This table collects calculated volume per atom and density for 12 crystals that contain tungsten. The calculations used PBE+D3(BJ) and were carried out in GPAW.

```
crystal           volume per atom (Å³)  density (g/cm³)
ZnWO4 (C2/c)                      12.4            6.989
NbWSe4 (Cm)                       20.2            8.131
TaWSe4 (P-3m1)                    20.6            9.158
WSe2 (R3m)                        19.8            9.547
VW3Te6Se2 (Pm)                    23.0            9.163
W3SnSe4S4 (Pmm2)                  20.1            7.684
TaNbW2Se6S2 (Pm)                  19.9            8.200
TaWSe3S (P3m1)                    19.9            8.816
WS3 (P-42_1m)                     30.0            3.881
TaWSeS3 (P3m1)                    18.7            8.006
WSnSe4 (P-6m2)                    22.2            7.693
NbW3Se5S3 (Pm)                    19.2            8.190
```

- The density and the volume per atom show no clear relation in this table.
- The relation used here is density = 1.6605 × (mean atomic mass in u) / (volume per atom in Å³), with the density in g/cm³.
- Across the table, WSe2 is at the top end of the density range with 9.547 g/cm³, and WS3 is at the bottom end with 3.881 g/cm³.

Not every crystal here is known to be makeable. Some exist only on paper, and calculations of this kind do not settle the question.